Point defects in crystals that contain nitrogen, calculated density of states near the Fermi level, outward shift of the neighbours and maximum shift of a host atom

Set: 20 point defects in crystals that contain nitrogen. Quantities: density of states near the Fermi level, outward shift of the neighbours and maximum shift of a host atom. Source: r2SCAN calculations in VASP 6.6.1.

| crystal | crystal structure | defect | DOS within 0.4 eV of the Fermi level (states/eV per atom) | mean outward shift of neighbours (Å) | max. shift of a host atom (Å) |
|---|---|---|---|---|---|
| AlIn2As2N | Imm2 | N vacancy, cell of 29 atoms | 0.1 | 0.24 | 0.89 |
| Al2PN | R-3m | Al vacancy, cell of 27 atoms | 0.1 | −0.01 | 0.62 |
| ZrTiNO | R3m | Zr vacancy, cell of 27 atoms | 0.4 | 0.06 | 0.17 |
| Zr2TiN3 | P2/m | Ti vacancy, cell of 23 atoms | 0.3 | 0.15 | 0.16 |
| ZrHf3C2N2 | Pmm2 | Hf vacancy (site 3 of 3), cell of 31 atoms | 0.1 | 0.12 | 0.14 |
| Sc3ZrN4 | Pm-3m | Sc vacancy, cell of 31 atoms | 0.1 | 0.11 | 0.13 |
| HfTi3C2N2 | P4/mmm | Ti vacancy (next to 2 C and 4 N), cell of 31 atoms | 0.2 | 0.12 | 0.13 |
| Zr2Hf2CN3 | R-3m | Hf vacancy, cell of 31 atoms | 0.2 | 0.12 | 0.12 |
| Nb6C5N | P-31m | C vacancy (site 1 of 3), cell of 35 atoms | 0.4 | 0.06 | 0.12 |
| ZrHf2CN2 | P-3m1 | Zr vacancy, cell of 23 atoms | 0.2 | 0.10 | 0.10 |
| Hf2TiC2N | I4mm | N vacancy, cell of 29 atoms | 0.2 | 0.07 | 0.09 |
| Hf2Ti2CN3 | P4/mmm | N vacancy (next to 4 Hf and 2 Ti), cell of 31 atoms | 0.4 | 0.06 | 0.09 |
| ZrN | NiAs type | N vacancy, cell of 35 atoms | 0.3 | 0.04 | 0.08 |
| Nb2CN | Imma | C vacancy (site 2 of 2), cell of 31 atoms | 0.3 | 0.02 | 0.08 |
| AlGaAsN | P3m1 | Al-on-Ga antisite (4-fold site), cell of 32 atoms | 0.1 | −0.07 | 0.08 |
| HfTaN2 | P-6m2 | N vacancy, cell of 35 atoms | 0.3 | 0.00 | 0.08 |
| HfMoN2 | P-6 | Mo-on-Hf antisite (6-fold site), cell of 36 atoms | 0.3 | −0.04 | 0.06 |
| TaWMoN3 | R3 | Mo-on-Ta antisite, cell of 24 atoms | 0.5 | 0.03 | 0.05 |
| Hf2Ti3CN4 | R3m | Ti-on-Hf antisite (next to 3 C and 3 N), cell of 40 atoms | 0.4 | −0.04 | 0.04 |
| TaNbCN | P3m1 | N-on-C antisite, cell of 36 atoms | 0.5 | 0.00 | 0.02 |

A larger maximum shift of a host atom usually goes with a larger outward shift of the neighbours in this table. The Al vacancy in Al2PN goes against this. Its maximum shift of a host atom is larger than that of the N vacancy in Hf2TiC2N (0.62 Å against 0.09 Å). Yet its outward shift of the neighbours is smaller (−0.01 Å against 0.07 Å). Split the table by whether the crystals contain zirconium. The 7 that do have a mean outward shift of the neighbours of 0.10 Å. The others have 0.03 Å.